Here is what I got for 19 films that contain cobalt. The table lists their density of states near the Fermi level and work function, all calculated with rev-vdW-DF2 in VASP 6.6.1. Before these calculations, the geometries had already been relaxed with PBEsol.

| crystal | crystal structure | film | DOS within 0.2 eV of the Fermi level (states/eV per atom) | work function (eV) |
|---|---|---|---|---|
| V2MnCo(110) | P4/mmm | 8.1 Å | 0.947 | 4.840 |
| Co2CuAuSi4(010) | – | 11 Å, Au at the surface | 0.534 | 4.515 |
| Co2Ir7Ru5Si14(110) | – | 15 Å, Co at the surface | 0.503 | 5.077 |
| Fe3CoNiPd(010) | Amm2 | 7.3 Å | 1.038 | 4.845 |
| CoNi(001) | Fd-3m | 3.5 Å | 1.356 | 5.016 |
| CoPtSi4(11-20) | R-3m | 7.7 Å | 0.416 | 5.217 |
| Al3CoNi2(10-10) | P-3m1 | 17.5 Å | 0.637 | 4.622 |
| CoWP(010) | Pnma | 7.4 Å | 0.952 | 5.066 |
| Co2NiSi6(11-20) | P-3m1 | 3.8 Å | 0.490 | 4.901 |
| Co2CuAgSi4(010) | – | 11 Å, Ag at the surface | 0.457 | 3.934 |
| HfCo(110) | CsCl type | 8.8 Å | 0.691 | 4.156 |
| LiCo2CuSi4(010) | – | 11 Å, Li at the surface | 0.409 | 2.750 |
| Al3CoRu2(100) | Cmmm | 8.3 Å | 0.912 | 4.944 |
| FeCo2(11-20) | P-6m2 | 7.3 Å | 0.977 | 4.497 |
| CoSi2(110) | fluorite | 9.4 Å | 0.532 | 5.067 |
| CoNiSi4(11-20) | R-3m | 9.4 Å | 0.392 | 5.158 |
| FeCoNi(11-20) | P3m1 | 6.2 Å | 1.227 | 4.623 |
| ZrCo2Si2(100) | I4/mmm | 5.6 Å | 1.066 | 4.698 |
| CoNiSi2(010) | Pmc2_1 | 23.0 Å | 0.391 | 4.464 |

For these entries the density of states near the Fermi level and the work function look unrelated, at least without a clear trend one way or the other. CoPtSi4(11-20) has the largest work function in the table at 5.217 eV, and LiCo2CuSi4(010) has the smallest work function at 2.750 eV.